Below are calculated ionisation energy, electron affinity and minimum direct gap for 11 films that contain zirconium. The calculations used HSE06@PBE and ran in GPAW. Before these calculations, the structures had been relaxed with PBEsol.

```
crystal,crystal structure,film,ionisation energy (eV),electron affinity (eV),minimum direct gap (eV)
Li2ZrN2(10-11),P-3m1,5.0 Å,3.4,1.116,2.40
ZrNF(001),P2_1/c,7.9 Å,3.6,1.226,2.39
ZrO2(100),–,"9 Å, Zr at the surface",6.3,1.378,4.97
ZrHfO4(010),Pmmn,7.2 Å,7.1,1.617,5.50
ZrSiO4(110),I4_1/amd,7.0 Å,9.1,2.840,6.22
Cs2ZrI6(111),Fm-3m,20.0 Å,6.1,3.104,3.03
Zr3Si3Se4O8(001),–,"8 Å, Se at the surface",5.0,3.784,1.78
ZrSi3O8(100),Cmmm,9.1 Å,8.1,4.190,3.92
BaZrS3(001),Pnma,13.9 Å,6.4,4.266,2.09
Zr2SO3(100),–,"10 Å, S at the surface",7.2,4.659,3.11
Zr3Sn3Te2S10(110),–,"8 Å, Te at the surface",6.1,4.973,1.08
```

In most cases, the crystal with the higher ionisation energy also has the larger minimum direct gap. Zr3Sn3Te2S10(110) and Li2ZrN2(10-11) go against the trend. The ionisation energy is 6.1 eV for Zr3Sn3Te2S10(110) and 3.4 eV for Li2ZrN2(10-11). But the minimum direct gap is 1.08 eV for Zr3Sn3Te2S10(110) and 2.40 eV for Li2ZrN2(10-11), so it is smaller for Zr3Sn3Te2S10(110). ZrO2(100) and BaZrS3(001) have nearly the same ionisation energy, 6.3 eV and 6.4 eV. Their minimum direct gap differs clearly, though: 4.97 eV against 2.09 eV. At the top for minimum direct gap stands ZrSiO4(110), with 6.22 eV. At the bottom stands Zr3Sn3Te2S10(110), with 1.08 eV. Group the crystals by whether they contain oxygen. The 6 that do have a mean minimum direct gap of 4.25 eV. The others have 2.20 eV.